# Computed distance to the site's neighbours and change in volume per atom for point defects in crystals that contain sulfur

Here are the calculated distance to the site's neighbours and change in volume per atom of 13 point defects in crystals that contain sulfur. Method: r2SCAN+D3(BJ), run in GPAW 26.7.0.

| crystal | crystal structure | defect | mean distance to neighbours (Å) | change in volume (%) |
|---|---|---|---|---|
| TiSnS4 | P-3m1 | 6.25% As | 2.58 | −0.41 |
| BPS4 | I222 | 25% Ge, +2.4% biaxial strain in the (001) plane | 2.21 | 0.34 |
| BeS2 | Cccm | 25% Lu, +4.5% biaxial strain in the (001) plane | 2.49 | 10.36 |
| Al4Se3S | P3m1 | Cd-doped, cell of 32 atoms | 2.61 | 0.30 |
| Sn2Se3S | P2/m | 25% Sb | 2.70 | 1.46 |
| SnSeS | P2_1/m | 25% Al | 2.52 | −6.84 |
| HfSeS | P-3m1 | 12.5% P | 2.56 | −1.53 |
| MoTeS | Pm | 25% Bi | 2.85 | −0.37 |
| In6Te3Se2S | P3m1 | 16.7% Cd | 2.76 | −1.16 |
| Mo4Se5S3 | P3m1 | Nb-doped, cell of 36 atoms | 2.50 | 0.46 |
| Sn2SeS3 | P3m1 | P-doped, cell of 24 atoms | 2.61 | −0.66 |
| TiSnSeS3 | P3m1 | 16.7% Bi | 3.05 | 4.42 |
| MoS2 | P6_3/mmc | 25% Hf | 2.49 | 5.48 |

In this set, the change in volume per atom does not follow the distance to the site's neighbours in any clear way. SnSeS with 25% Al and Nb-doped Mo4Se5S3 have nearly the same distance to the site's neighbours (2.52 Å and 2.50 Å). Their change in volume per atom differs clearly: −6.84 % against 0.46 %. In distance to the site's neighbours, BPS4 with 25% Ge sits at the bottom with 2.21 Å. TiSnSeS3 with 16.7% Bi sits at the top with 3.05 Å.